Listed below are the electron affinity, minimum direct gap and ionisation energy of 7 films that contain gallium. All values were calculated with PBE0@PBE in GPAW. All crystal structures were relaxed beforehand with PBE.

```
crystal,crystal structure,film,electron affinity (eV),minimum direct gap (eV),ionisation energy (eV)
GaIn2N3(100),Cmc2_1,15.6 Å,4.4,1.832,6.253
AlGa2As3(010),Imm2,18.3 Å,3.5,2.366,5.808
Ga3AlAs4(11-20),P3m1,8.1 Å,3.3,2.789,5.977
GaP(110),zinc blende,15.6 Å,3.6,3.133,6.083
AlGa5N6(10-10),P31m,4.8 Å,3.5,3.245,6.785
GaAlP2(11-20),P3m1,9.7 Å,3.4,3.350,6.430
AlGaO3(100),C2/m,17.7 Å,3.1,5.509,8.587
```

Of all entries, AlGaO3(100) has the highest ionisation energy and AlGa2As3(010) the lowest ionisation energy, with 8.587 eV and 5.808 eV. The crystals with a higher ionisation energy mostly also have a larger minimum direct gap. One exception is GaIn2N3(100), whose ionisation energy (6.253 eV) is higher than that of Ga3AlAs4(11-20) (5.977 eV) while its minimum direct gap (1.832 eV) is smaller than that of Ga3AlAs4(11-20) (2.789 eV).